# Elastic constant C44, maximum zone-centre phonon frequency without LO shift, mean nearest-neighbour distance and elastic constant C13 results for crystals that contain thallium

For 6 crystals that contain thallium, the elastic constant C44, maximum zone-centre phonon frequency without LO shift, mean nearest-neighbour distance and elastic constant C13 were calculated at the PET-MAD-S 1.6+D3(BJ) level in UPET. The results are tabulated below.

```
crystal     structure  C44 (GPa)  max. phonon at Γ, no LO shift (cm⁻¹)  mean nearest-neighbour distance (Å)  C13 (GPa)
GaTlTeSe        P-6m2       7.60                                 288.1                               2.6280      10.75
GaTlGe2Te2        R3m      11.30                                 275.5                               2.5966      12.13
AlGa3TlSb5        R3m      21.01                                 320.3                               2.6672      26.57
AlTlAsP          P3m1      23.31                                 376.8                               2.4889      35.25
AlGa3TlAs5        R3m      30.15                                 370.8                               2.4662      32.59
AlGa3TlN5         R3m      70.63                                 777.1                               1.9446      86.44
```

The elastic constant C44 ranged from 7.60 GPa for GaTlTeSe to 70.63 GPa for AlGa3TlN5. In most cases, the crystals with the higher elastic constant C44 also showed the higher elastic constant C13. The trend did not hold for AlGa3TlAs5 compared with AlTlAsP. Although AlGa3TlAs5 had the higher elastic constant C44 (30.15 GPa versus 23.31 GPa), its elastic constant C13 (32.59 GPa) was lower than that of AlTlAsP (35.25 GPa).

It was not determined here whether each crystal could actually be produced. Some existed only as calculated structures.